# Table of volume per atom and density for crystals of space group Pmm2 that contain copper

In the table I have put together the volume per atom and density of 9 crystals of space group Pmm2 that contain copper. I calculated every value myself in VASP at the r2SCAN level.

| crystal | volume per atom (Å³) | density (g/cm³) |
|---|---|---|
| CuAgPdSn | 16.3 | 10.077 |
| NiCu4PdSn2 | 14.1 | 9.670 |
| InCuAg2 | 17.0 | 9.647 |
| HfAlCoCu | 14.3 | 9.532 |
| Cu2AgSn | 15.7 | 9.333 |
| TiNiCu6 | 11.9 | 8.482 |
| TiNbCu6 | 12.9 | 8.401 |
| Ti7CoCu8 | 13.7 | 6.816 |
| Al4NiCu2Rh | 12.7 | 6.469 |

I found the largest volume per atom for InCuAg2, at 17.0 Å³, while the smallest belongs to TiNiCu6, at 11.9 Å³. In general I found that a higher density goes together with a larger volume per atom, but not in every case. An example that breaks the pattern is NiCu4PdSn2 compared with Cu2AgSn. Its density (9.670 g/cm³) is higher than that of Cu2AgSn (9.333 g/cm³), and still its volume per atom (14.1 Å³) is smaller than the 15.7 Å³ of Cu2AgSn. To get the density, I divided the mean atomic mass in u by the volume per atom in Å³ and multiplied the result by 1.6605, which gives g/cm³. Although the density of NiCu4PdSn2 (9.670 g/cm³) hardly differs from that of InCuAg2 (9.647 g/cm³), the volume per atom is 14.1 Å³ in one case and 17.0 Å³ in the other.